For 18 films that contain aluminium, the mean nearest-neighbour distance and work function were calculated with r2SCAN using the unnamed code and are given below.

```
crystal            crystal structure                     film  mean nearest-neighbour distance (Å)  work function (eV)
Al3CoRhRu(010)                  Amm2                    8.3 Å                                 2.50                 4.8
Al6Ni5Ru5Ge4(110)                  –  10 Å, Ge at the surface                                 2.50                 4.7
Al5Cu3Ru2(100)                  C2/m                   18.2 Å                                 2.49                 4.6
AlIr3Si2(100)                      –   8 Å, Al at the surface                                 2.41                 4.6
Al2Cu(100)                    I4/mcm                   12.2 Å                                 2.48                 4.5
Al7Cu9Pt2(100)                     –   9 Å, Pt at the surface                                 2.42                 4.5
TaAl3(100)                    I4/mmm                   15.3 Å                                 2.70                 4.4
AlNi(11-20)                     R-3m                    8.2 Å                                 2.43                 4.3
LaTiAl4(11-20)                P6/mmm                    4.5 Å                                 2.79                 4.2
Al4In8Cu3Ag3(100)                  –  10 Å, Al at the surface                                 2.64                 4.2
Ta6Al7(10-11)                   R-3m                    4.4 Å                                 2.59                 4.1
Zn2Al21Ag5(11-20)                  –  10 Å, Zn at the surface                                 2.72                 4.1
Al3Ag(11-20)                   P-6m2                    7.2 Å                                 2.70                 4.1
Ti5AlSb2(101)                 I4/mcm                    4.6 Å                                 2.69                 4.0
Sc3AlCu2(101)                 P4/mmm                    6.1 Å                                 2.67                 3.7
MgAl5(010)                      C2/m                    8.8 Å                                 2.75                 3.7
CeAl3(111)                Cu3Au type                    5.0 Å                                 2.86                 3.2
Th2Al(101)                    I4/mcm                    4.5 Å                                 3.05                 3.2
```

Averaged over the 3 crystals that contain ruthenium, the work function is 4.7 eV, compared with 4.1 eV for the rest of the table. As a rule, crystals whose mean nearest-neighbour distance is larger have a smaller work function. One departure is seen for LaTiAl4(11-20), whose mean nearest-neighbour distance of 2.79 Å is larger than the 2.67 Å of Sc3AlCu2(101), while its work function of 4.2 eV is larger than the 3.7 eV of Sc3AlCu2(101). Al3CoRhRu(010) and Al7Cu9Pt2(100) constitute a further case that runs counter to the tendency. The mean nearest-neighbour distance is larger for Al3CoRhRu(010), at 2.50 Å versus 2.42 Å, whereas the work function is larger for Al3CoRhRu(010) (4.8 eV) than for Al7Cu9Pt2(100) (4.5 eV).